### Densities of states near the Fermi level of crystals of space group Imm2

Here we give the densities of states near the Fermi level of 9 crystals of space group Imm2. The values come from r2SCAN+rVV10 calculations in the unnamed code. The atomic positions and cells had been relaxed with r2SCAN before these runs. The calculations do not give the mean atomic mass. We obtain it from the formula.

```
crystal,DOS within 0.2 eV of the Fermi level (states/eV per atom),mean atomic mass (u)
TaPd3Rh5,1.01,112.8
Pd3Rh5Mo,0.96,103.3
Pd3Rh5W,0.95,113.1
ZrHfTiN3,0.39,59.9
TaSi4Ge4C,0.38,59.6
AlCuAg,0.21,66.1
ZrSi4Ge4C,0.20,50.6
Si4Ge4PbC,0.13,62.2
Si4Ge4SnC,0.08,53.4
```

In most cases, a crystal with a higher density of states near the Fermi level also has a higher mean atomic mass. This is a tendency, not a law. Among the departures from this tendency is ZrHfTiN3. Its density of states near the Fermi level of 0.39 states/eV per atom exceeds the 0.21 states/eV per atom of AlCuAg, whereas its mean atomic mass (59.9 u) is lower than the 66.1 u found for AlCuAg. TaPd3Rh5 has the highest density of states near the Fermi level in the table, 1.01 states/eV per atom. Si4Ge4SnC has the lowest, 0.08 states/eV per atom. Group the crystals that contain palladium. There are 3 of them, with a mean density of states near the Fermi level of 0.97 states/eV per atom. The others average 0.23 states/eV per atom.